## Crystals of four elements, calculated volume per atom and formation energy

Each row gives volume per atom and formation energy for one of 12 crystals of four elements. The values come from MS2 calculations in VASP 6.6.1.

| crystal | volume per atom (Å³) | formation energy (eV/atom) |
|---|---|---|
| GaInSbAs (Pmm2) | 28.3 | −0.15 |
| AlGaBiAs (I2_12_12_1) | 26.8 | −0.17 |
| Al3GaAs2P2 (Pm) | 21.6 | −0.60 |
| GaInAsN (R3m) | 18.8 | 0.21 |
| AlGaAsN (R3m) | 16.6 | −0.29 |
| KNaNiF6 (F-43m) | 13.4 | −2.24 |
| Al2Ga2PN3 (Pmm2) | 12.7 | −0.75 |
| TaNbIn2O8 (P2) | 12.1 | −2.46 |
| YAlInN3 (C2/m) | 12.1 | −0.80 |
| KLaTi2O6 (I-42m) | 11.9 | −3.22 |
| TiTaNbCo9 (P4mm) | 11.4 | −0.24 |
| Hf2WSiO8 (P2) | 10.6 | −2.85 |

Where the volume per atom is larger, the formation energy is mostly higher too. An exception: KNaNiF6 has a larger volume per atom than TiTaNbCo9 (13.4 Å³ against 11.4 Å³), yet its formation energy of −2.24 eV/atom is lower than the −0.24 eV/atom of TiTaNbCo9. GaInSbAs and Hf2WSiO8 mark the two ends of the volume per atom range. The value is 28.3 Å³ for GaInSbAs and 10.6 Å³ for Hf2WSiO8. With 12.1 Å³ and 11.9 Å³, the volumes per atom of YAlInN3 and KLaTi2O6 nearly match. Their formation energies, −0.80 eV/atom and −3.22 eV/atom, do not.